### Calculated density and mean nearest-neighbour distance of crystals that contain tantalum

Consider the following 11 crystals that contain tantalum. Their density and mean nearest-neighbour distance were calculated using GPAW 26.7.0 at the r2SCAN level, and the results are given in the table. We should add that the mean atomic mass comes from the formula of each crystal rather than from the calculations.

\begin{tabular}{lrrrr}
\hline
crystal & structure & density (g/cm³) & mean atomic mass (u) & mean nearest-neighbour distance (Å) \\
\hline
TiTa2NbO8 & Immm & 7.604 & 52.6 & 2.008 \\
TaRhO4 & I4\_1md & 8.517 & 58.0 & 1.970 \\
TaNbN2 & Amm2 & 11.597 & 75.5 & 2.223 \\
TaNb3Si3Ge & Pm & 7.841 & 77.1 & 2.588 \\
Ta2NbCo9 & P-3m1 & 11.610 & 82.1 & 2.550 \\
TaNbAsP & Cm & 9.458 & 94.9 & 2.559 \\
TaWC2 & P-6m2 & 14.794 & 97.2 & 2.214 \\
TaN & rock salt & 15.201 & 97.5 & 2.200 \\
Ta3Nb5 & Pmmm & 11.575 & 125.9 & 2.848 \\
Ta5Ge3 & I4/mcm & 14.072 & 140.3 & 2.633 \\
TaW2Mo & Ama2 & 16.059 & 161.1 & 2.626 \\
\hline
\end{tabular}

- Looking down the density column, the values run from 7.604 g/cm³ for TiTa2NbO8 up to 16.059 g/cm³ for TaW2Mo.
- The density and the mean atomic mass broadly rise together: the crystals with a higher density are, for the most part, those with a higher mean atomic mass.
- Compare TaNbN2 with TaNbAsP. The density of TaNbN2 is higher (11.597 g/cm³ against 9.458 g/cm³), while its mean atomic mass is lower (75.5 u against 94.9 u).
- Heavier atoms alone do not make TaNbAsP denser than TaNbN2. Its atoms occupy 16.67 Å³ each, compared with 10.81 Å³ in TaNbN2, and since density is mean atomic mass over volume per atom, this larger volume is the whole reason for its lower density.
- Taking the 6 crystals that contain niobium on their own, we find a mean density of 9.947 g/cm³. For the remainder the mean is 13.729 g/cm³.